This table gives calculated values of the mean nearest-neighbour distance, bulk modulus and shear modulus for 11 crystals of space group Pm, obtained with PET-OMat-S in UPET.

| crystal | mean nearest-neighbour distance (Å) | bulk modulus (GPa) | shear modulus (GPa) |
|---|---|---|---|
| Cs3K9In2As6 | 3.1489 | 12.4 | 5.3 |
| Al5Ga3In2Sb10 | 2.7092 | 43.2 | 24.9 |
| TiAl4CoNi2 | 2.4294 | 106.6 | 35.0 |
| AlGaIn4P6 | 2.4659 | 64.5 | 35.2 |
| HfNi2PtSi4 | 2.3742 | 150.1 | 42.1 |
| VNi3Si3Ge | 2.3501 | 139.0 | 51.2 |
| CoPd2PtSi4 | 2.3726 | 159.9 | 65.4 |
| Ni2PtIrSi2Ge2 | 2.3716 | 159.6 | 67.8 |
| MnFe4Co | 2.4393 | 161.8 | 82.4 |
| MnFe4Co3 | 2.4486 | 158.5 | 85.0 |
| Hf4Nb2C3N3 | 2.2356 | 251.2 | 151.1 |

Cs3K9In2As6 has the largest mean nearest-neighbour distance in the table (3.1489 Å). The smallest mean nearest-neighbour distance is found for Hf4Nb2C3N3 (2.2356 Å). Sorted by mean nearest-neighbour distance, the crystals fall roughly into the reverse order by bulk modulus. A larger mean nearest-neighbour distance usually comes with a lower bulk modulus. Compare MnFe4Co (mean nearest-neighbour distance 2.4393 Å, bulk modulus 161.8 GPa) with VNi3Si3Ge (mean nearest-neighbour distance 2.3501 Å, bulk modulus 139.0 GPa). The mean nearest-neighbour distance is larger for MnFe4Co, but the bulk modulus is higher, contrary to the tendency. With mean nearest-neighbour distances of 2.4659 Å and 2.4393 Å, AlGaIn4P6 and MnFe4Co are almost equal in mean nearest-neighbour distance. Their bulk moduli, 64.5 GPa and 161.8 GPa, are not.